Density, lattice parameter a and formation energy in a set of crystals of space group I222

The following table covers 9 crystals of space group I222. Their density, lattice parameter a and formation energy are not measured values but results of PET-OMat-S calculations that I carried out with UPET.

| crystal | density (g/cm³) | a (Å) | formation energy (eV/atom) |
|---|---|---|---|
| K4MnZnTe4 | 3.5 | 6.98 | -0.84 |
| Li2VSe2 | 3.6 | 5.53 | -0.85 |
| Al2GaInSe4 | 4.5 | 6.26 | -0.47 |
| Ba4MgZnAs4 | 4.9 | 6.66 | -0.98 |
| AlGaIn2Se4 | 5.0 | 6.60 | -0.35 |
| BaAg2SnSe4 | 5.5 | 7.14 | -0.74 |
| InTlS2 | 5.9 | 6.85 | -0.34 |
| BaHg2SnSe4 | 6.5 | 6.93 | -0.69 |
| ZnHg5Te6 | 8.0 | 4.67 | -0.12 |

The table shows a general trend of higher densities in crystals with higher formation energies. K4MnZnTe4 does not fit this tendency: its formation energy is higher than that of Ba4MgZnAs4 (-0.84 eV/atom against -0.98 eV/atom), yet its density is lower (3.5 g/cm³ against 4.9 g/cm³).

The mean formation energy is -0.39 eV/atom for the 3 crystals that contain indium and -0.70 eV/atom for the others. At -0.12 eV/atom, the formation energy of ZnHg5Te6 is the highest in the set. The lowest formation energy belongs to Ba4MgZnAs4, with -0.98 eV/atom.